For 12 crystals of space group P4/mmm that contain oxygen, we calculated minimum direct gap, density and volume per atom with PBEsol as implemented in Quantum ESPRESSO, and the results are collected below. Unlike the other columns, the mean atomic mass needs no calculation, since the formula fixes it.

| crystal | minimum direct gap (eV) | density (g/cm³) | mean atomic mass (u) | volume per atom (Å³) |
|---|---|---|---|---|
| TaAlPb2O6 | 1.5 | 9.8 | 71.83 | 12.2 |
| CsNb2SbO7 | 2.0 | 5.5 | 50.23 | 15.2 |
| La2AlGaO6 | 3.5 | 7.0 | 47.05 | 11.2 |
| BaTi2SnO6 | 1.5 | 6.1 | 44.78 | 12.2 |
| Ca2TiPbO6 | 2.0 | 5.5 | 43.12 | 13.0 |
| Na2TaNbO6 | 2.0 | 5.7 | 41.58 | 12.2 |
| Cs2SrV4O12 | 2.6 | 3.6 | 39.43 | 18.3 |
| Sr2NbAlO6 | 1.1 | 5.4 | 39.11 | 12.0 |
| Na2NbSbO6 | 1.8 | 4.9 | 35.66 | 12.2 |
| SrSc2TiO6 | 0.3 | 4.3 | 32.14 | 12.3 |
| Mg3ZnO4 | 3.5 | 4.4 | 25.29 | 9.5 |
| Mg2SO | 3.1 | 2.9 | 24.17 | 13.8 |

As a rule, crystals with a higher density here also have a higher mean atomic mass, though not every pair follows it. Look at BaTi2SnO6 and CsNb2SbO7 to see that the rule is not strict: BaTi2SnO6 has a higher density (6.1 g/cm³ against 5.5 g/cm³), but a lower mean atomic mass (44.78 u against 50.23 u). CsNb2SbO7 has heavier atoms than BaTi2SnO6, yet it is less dense. That is because its atoms take up more room: 15.2 Å³ per atom compared with 12.2 Å³. A further counterexample: Na2NbSbO6 has a higher density than Cs2SrV4O12, 4.9 g/cm³ compared with 3.6 g/cm³, and still its mean atomic mass (35.66 u) is lower than that of Cs2SrV4O12 (39.43 u). Cs2SrV4O12 is less dense than Na2NbSbO6 even though its atoms are heavier. The reason is that they take up more room, 18.3 Å³ per atom against 12.2 Å³.